# Computed mean nearest-neighbour distance and density of crystals that contain tantalum

Listed: 9 crystals that contain tantalum, with their mean nearest-neighbour distance and density from PBEsol calculations in VASP. Unlike the other columns, the mean atomic mass is not a result of the calculations but of the formula.

```json
[
  {"crystal": "TaPt3 (Pmmn)", "mean nearest-neighbour distance (Å)": 2.7657, "density (g/cm³)": 20.702, "mean atomic mass (u)": 191.55},
  {"crystal": "ZrTaNb2W2 (Pmma)", "mean nearest-neighbour distance (Å)": 2.8081, "density (g/cm³)": 12.533, "mean atomic mass (u)": 137.61},
  {"crystal": "TaRu6W (P4/mmm)", "mean nearest-neighbour distance (Å)": 2.6913, "density (g/cm³)": 14.269, "mean atomic mass (u)": 121.40},
  {"crystal": "TaCu3Te2Se2 (Cmm2)", "mean nearest-neighbour distance (Å)": 2.4700, "density (g/cm³)": 6.898, "mean atomic mass (u)": 98.09},
  {"crystal": "Hf2TaCN2 (Pm)", "mean nearest-neighbour distance (Å)": 2.2238, "density (g/cm³)": 14.217, "mean atomic mass (u)": 96.33},
  {"crystal": "TaSN (P4/nmm)", "mean nearest-neighbour distance (Å)": 2.2646, "density (g/cm³)": 9.978, "mean atomic mass (u)": 75.67},
  {"crystal": "Ti2TaPd3Si3 (Amm2)", "mean nearest-neighbour distance (Å)": 2.4886, "density (g/cm³)": 8.595, "mean atomic mass (u)": 75.58},
  {"crystal": "KTaS3 (R3m)", "mean nearest-neighbour distance (Å)": 2.5084, "density (g/cm³)": 4.639, "mean atomic mass (u)": 63.25},
  {"crystal": "TaVO4 (Cmmm)", "mean nearest-neighbour distance (Å)": 1.9845, "density (g/cm³)": 7.538, "mean atomic mass (u)": 49.31}
]
```

- The largest mean nearest-neighbour distance belongs to ZrTaNb2W2, at 2.8081 Å. The smallest belongs to TaVO4, at 1.9845 Å.
- The mean atomic mass tends to be higher where the mean nearest-neighbour distance is larger.
- An exception: the mean nearest-neighbour distance of KTaS3 is larger than that of Hf2TaCN2 (2.5084 Å against 2.2238 Å), but its mean atomic mass is lower (63.25 u against 96.33 u).